# How crystals of space group P2/m compare in maximum zone-centre phonon frequency without LO shift, Debye temperature, longitudinal speed of sound and shear modulus

For 11 crystals of space group P2/m, we calculated the maximum zone-centre phonon frequency without LO shift, Debye temperature, longitudinal speed of sound and shear modulus. The calculations used PET-OMat-S and were carried out in UPET 0.3.1.

```
crystal     max. phonon at Γ, no LO shift (cm⁻¹)  elastic Debye temperature (K)  longitudinal speed of sound (km/s)  shear modulus (GPa)
NaCrMoS4                                     358                            280                                4.14                18.63
BaCaMg4Bi4                                   236                            193                                3.24                19.62
NaNbCrS4                                     373                            315                                4.63                23.08
CdAuPdPt                                     183                            210                                3.62                38.58
CrCoSb4                                      270                            287                                3.91                45.60
Fe2CoNi                                      291                            411                                5.63                63.93
Co4NiCu2Ru                                   299                            422                                5.47                77.07
FeNiPt2                                      240                            339                                4.16                92.62
HfTiNb2N4                                    563                            542                                6.96               115.82
Hf3Ti5N8                                     590                            617                                7.14               146.18
HfTiCr2N4                                    610                            659                                7.38               149.37
```

As a rule, the maximum zone-centre phonon frequency without LO shift is higher where the longitudinal speed of sound is higher. Fe2CoNi and NaCrMoS4 break the pattern. The longitudinal speed of sound of Fe2CoNi, 5.63 km/s, is higher than the 4.14 km/s of NaCrMoS4. Even so, its maximum zone-centre phonon frequency without LO shift is lower: 291 cm⁻¹ against 358 cm⁻¹. On average, the maximum zone-centre phonon frequency without LO shift is 588 cm⁻¹ for the 3 crystals that contain hafnium. For the rest, it is 281 cm⁻¹.